**Calculated effective electron mass and mean nearest-neighbour distance of sheets that contain selenium**

The calculations cover 10 sheets that contain selenium. They were run with PBE in VASP 6.6.1. The table collects the resulting effective electron mass and mean nearest-neighbour distance.

```json
[
  {"crystal": "Bi2Te2Se", "electron mass (mₑ)": 0.1, "mean nearest-neighbour distance (Å)": 3.045},
  {"crystal": "Sb2Te2Se", "electron mass (mₑ)": 0.1, "mean nearest-neighbour distance (Å)": 2.975},
  {"crystal": "Bi4Te3Se3", "electron mass (mₑ)": 0.1, "mean nearest-neighbour distance (Å)": 2.981},
  {"crystal": "InSbSe3", "electron mass (mₑ)": 0.1, "mean nearest-neighbour distance (Å)": 2.793},
  {"crystal": "PtSe2", "electron mass (mₑ)": 0.3, "mean nearest-neighbour distance (Å)": 2.528},
  {"crystal": "Ga4Te3Se3", "electron mass (mₑ)": 0.3, "mean nearest-neighbour distance (Å)": 2.546},
  {"crystal": "Pt3Se5S", "electron mass (mₑ)": 0.3, "mean nearest-neighbour distance (Å)": 2.478},
  {"crystal": "ScSbTeSeS", "electron mass (mₑ)": 0.4, "mean nearest-neighbour distance (Å)": 2.707},
  {"crystal": "Mg2SnSe6S", "electron mass (mₑ)": 0.5, "mean nearest-neighbour distance (Å)": 2.525},
  {"crystal": "MoSe2", "electron mass (mₑ)": 0.5, "mean nearest-neighbour distance (Å)": 2.543}
]
```

A larger effective electron mass usually means a smaller mean nearest-neighbour distance in this table. The link is a tendency, not an exact one. Compare MoSe2 with Pt3Se5S. The effective electron mass of MoSe2 is larger, 0.5 mₑ against 0.3 mₑ. But the mean nearest-neighbour distance of MoSe2 is larger, 2.543 Å against 2.478 Å. ScSbTeSeS and PtSe2 give another counterexample. Here ScSbTeSeS has a larger effective electron mass than PtSe2, at 0.4 mₑ versus 0.3 mₑ. But the mean nearest-neighbour distance of ScSbTeSeS is larger, at 2.707 Å versus 2.528 Å. The range of the mean nearest-neighbour distance runs from 2.478 Å for Pt3Se5S to 3.045 Å for Bi2Te2Se.